Boron-doped crystals: change in volume per atom, substitution energy and distance to the site's neighbours

The table below lists 8 boron-doped crystals with their change in volume per atom, substitution energy and distance to the site's neighbours. All values were calculated with PET-OMat-S in UPET.

| crystal | crystal structure | defect | change in volume (%) | substitution energy (eV) | mean distance to neighbours (Å) |
|---|---|---|---|---|---|
| Si3N4 | P6_3/m | B-doped, cell of 28 atoms | -2.432 | 2.242 | 1.62 |
| SiGe | P-6m2 | B-doped, cell of 36 atoms | -2.370 | 0.678 | 2.13 |
| Si3Ge3N8 | Pm | B-doped, cell of 28 atoms | -2.302 | 2.766 | 1.65 |
| Ge | diamond | B-doped, cell of 54 atoms | -2.087 | 0.980 | 2.18 |
| SiP2 | Pa-3 | B-doped, cell of 24 atoms | -1.909 | 1.642 | 2.10 |
| HfTa3C4 | Pm-3m | B-doped, cell of 32 atoms | 0.517 | -0.118 | 2.27 |
| LiC | Immm | B-doped, −1.5% biaxial strain in the (100) plane, cell of 32 atoms | 0.528 | 2.307 | 1.37 |
| SiC | wurtzite | B-doped, cell of 36 atoms | 1.375 | 1.898 | 1.94 |

In this table there is no clear relation between change in volume per atom and distance to the site's neighbours. Among these crystals, B-doped SiC has the largest change in volume per atom (1.375 %) and B-doped Si3N4 the smallest (-2.432 %). The defects are neutral, and their energies are for atoms exchanged with the pure elements.